This table gives calculated maximum shift of a host atom, outward shift of the neighbours and gap between filled and empty levels of 11 oxygen vacancies. The calculations were done with PBE in GPAW.

| crystal | crystal structure | defect | max. shift of a host atom (Å) | mean outward shift of neighbours (Å) | gap between filled and empty levels (eV) |
|---|---|---|---|---|---|
| Ta2O5 | Pbam | O vacancy (site 2 of 3), cell of 27 atoms | 1.249 | 0.82 | 0.8 |
| HfSiO4 | Cmmm | O vacancy (next to 2 Si), cell of 23 atoms | 0.359 | 0.32 | 0.3 |
| TiSiO4 | Cmmm | O vacancy (next to 1 Si and 2 Ti), cell of 23 atoms | 0.326 | 0.26 | 0.6 |
| NaInSO | Pmm2 | O vacancy, cell of 31 atoms | 0.321 | 0.08 | 0.6 |
| BaZrO3 | cubic perovskite | O vacancy, cell of 39 atoms | 0.025 | 0.02 | 0.0 |
| MgZn3O4 | Pm-3m | O vacancy (next to 2 Mg and 4 Zn), cell of 31 atoms | 0.127 | −0.05 | 1.4 |
| Zr2SiGeO8 | Cmm2 | O vacancy (site 4 of 4), cell of 23 atoms | 0.732 | −0.08 | 2.5 |
| Ta3NbO10 | Amm2 | O vacancy (site 1 of 6), cell of 27 atoms | 0.191 | −0.16 | 0.7 |
| Cd2P2O7 | C2/m | O vacancy (site 1 of 3), cell of 32 atoms | 0.192 | −0.19 | 2.4 |
| Sc2Si2O7 | C2/m | O vacancy (site 3 of 3), cell of 32 atoms | 0.216 | −0.21 | 2.4 |
| Rb3NbO8 | I-42m | O vacancy (5-fold site), cell of 23 atoms | 0.633 | −0.63 | 2.7 |

Gap between filled and empty levels and outward shift of the neighbours mostly change in opposite directions, with larger gaps between filled and empty levels going along with smaller outward shifts of the neighbours. The trend does not always hold. The O vacancy in Ta2O5 has a larger gap between filled and empty levels than the O vacancy in BaZrO3 (0.8 eV against 0.0 eV), yet its outward shift of the neighbours is larger: 0.82 Å compared with 0.02 Å. The O vacancy in MgZn3O4 and the O vacancy in Ta3NbO10 also run against the trend. The gap between filled and empty levels of the O vacancy in MgZn3O4 is larger (1.4 eV against 0.7 eV), but the outward shift of the neighbours of the O vacancy in MgZn3O4, −0.05 Å, is larger than the −0.16 Å found for the O vacancy in Ta3NbO10. At 2.7 eV, the gap between filled and empty levels of the O vacancy in Rb3NbO8 is the largest in the table. At 0.0 eV, that of the O vacancy in BaZrO3 is the smallest.